Listed below are the distance to the site's neighbours, substitution energy and change in volume per atom of 10 point defects in crystals that contain sulfur, as calculated with PET-OMAD-S in UPET 0.3.1.

| crystal | crystal structure | defect | mean distance to neighbours (Å) | substitution energy (eV) | change in volume (%) |
|---|---|---|---|---|---|
| Cu3AsS4 | Pmn2_1 | N-doped, cell of 32 atoms | 1.9169 | 1.741 | -3.08 |
| Cu2GeSe2S | Cmc2_1 | N-doped, cell of 36 atoms | 1.9340 | 1.074 | -3.13 |
| CdCu2SnS4 | I-42m | N-doped, cell of 32 atoms | 2.0266 | 2.089 | -2.94 |
| HgS | zinc blende | Li-doped, cell of 32 atoms | 2.4080 | -1.263 | -1.65 |
| ZnHgS2 | P6_3mc | Se-doped, cell of 32 atoms | 2.5008 | 0.131 | 0.91 |
| CuSbS2 | Pnma | Ag-doped, cell of 32 atoms | 2.5288 | 1.090 | -1.00 |
| Ti2SeS | Imm2 | Nb-doped, cell of 32 atoms | 2.5425 | 1.041 | 0.41 |
| Zn2Cd2SeS3 | P3m1 | Hg-doped, cell of 32 atoms | 2.5457 | 1.126 | 1.64 |
| Al3S4 | Fd-3m | Pb-doped, cell of 28 atoms | 2.7676 | 1.514 | 4.33 |
| Sb4Te3S3 | P1 | Pb-doped, cell of 30 atoms | 3.0516 | -0.483 | 0.97 |

Of all entries, Pb-doped Al3S4 has the largest change in volume per atom (4.33 %) and N-doped Cu2GeSe2S the smallest (-3.13 %). A larger change in volume per atom usually goes with a larger distance to the site's neighbours in this table, with some exceptions. Against this tendency, N-doped Cu3AsS4 has a larger change in volume per atom than N-doped Cu2GeSe2S (-3.08 % against -3.13 %) but a smaller distance to the site's neighbours (1.9169 Å against 1.9340 Å). The 4 crystals that contain copper have a mean change in volume per atom of -2.54 %. For the others, the mean is 1.10 %.